Calculated formation energy and band gap across crystals of space group R3m

Using PBEsol in VASP, we calculated the formation energy and band gap of 9 crystals of space group R3m, and the results are listed below. The column for mean atomic mass is taken from the formula of each crystal, not from the calculations.

| crystal | formation energy (eV/atom) | mean atomic mass (u) | band gap (eV) |
|---|---|---|---|
| Sc2Al2GeC2 | 0.067 | 34.36 | 0.000 |
| Al2GaInBP5 | -0.231 | 40.42 | 0.156 |
| Sn4TeS7 | -0.369 | 68.91 | 0.234 |
| Mg2SnPb2S5 | -0.850 | 74.20 | 0.211 |
| Zn5Te3S2 | -0.494 | 77.38 | 0.290 |
| MnGeTeSe | -0.111 | 83.53 | 0.000 |
| Mg4Zn3CdTe8 | -0.587 | 89.16 | 1.268 |
| AlNi2AuSb2 | -0.259 | 97.48 | 0.000 |
| Ga4InBi3P2 | -0.017 | 108.26 | 0.000 |

On the whole, band gap and formation energy pull in opposite directions here: where the band gap is larger, the formation energy is usually lower. Exceptions exist. For Zn5Te3S2, the band gap is 0.290 eV and the formation energy -0.494 eV/atom, for Mg2SnPb2S5 they are 0.211 eV and -0.850 eV/atom, so the band gap of Zn5Te3S2 is larger while its formation energy is higher. The 4 crystals that contain tellurium have a mean band gap of 0.448 eV. The rest average 0.073 eV. Not every crystal here is necessarily makeable, and these calculations cannot settle that. Some exist only on paper.